**Ionisation energy and band gap of films that contain carbon**

The table lists the calculated ionisation energy and band gap of 13 films that contain carbon, obtained with HSE06@PBE in GPAW 26.7.0. The crystal structures were relaxed beforehand with PBEsol.

```
crystal	crystal structure	film	ionisation energy (eV)	band gap (eV)
SiCO4(110)	C222_1	4.4 Å	9.98	8.4
C5S2O8(0001)	–	8 Å, S at the surface	6.89	3.9
SiC(10-10)	wurtzite	8.0 Å, H-capped	5.59	4.0
CsKPtC2(11-20)	–	10 Å, Cs at the surface	2.62	1.7
SnC(11-20)	wurtzite	8.9 Å, H-capped	5.10	3.0
BPC2(110)	P222_1	11.4 Å	5.20	0.8
SrCO3(001)	Pnma	16.8 Å	5.88	5.2
LiC(010)	Immm	21.7 Å	7.18	4.0
PbCO3(010)	–	8 Å, O at the surface	7.96	5.1
CO2(0001)	–	8 Å, O at the surface	10.64	7.6
CsCNO(001)	Pnma	11.2 Å	6.65	5.7
Zn5Si5Se2C5S3(11-20)	–	8 Å, Se at the surface	5.27	1.7
K4SeC4S3N4(010)	–	13 Å, Se at the surface	6.55	5.1
```

- SiCO4(110) has the largest band gap in the table, at 8.4 eV, and BPC2(110) the smallest, at 0.8 eV.
- In most cases the band gap is larger where the ionisation energy is higher.
- Although the ionisation energy of LiC(010) is higher than that of SrCO3(001) (7.18 eV against 5.88 eV), its band gap is smaller (4.0 eV against 5.2 eV).
- Crystals that contain oxygen, 6 in number, average a band gap of 6.0 eV, the others 2.9 eV.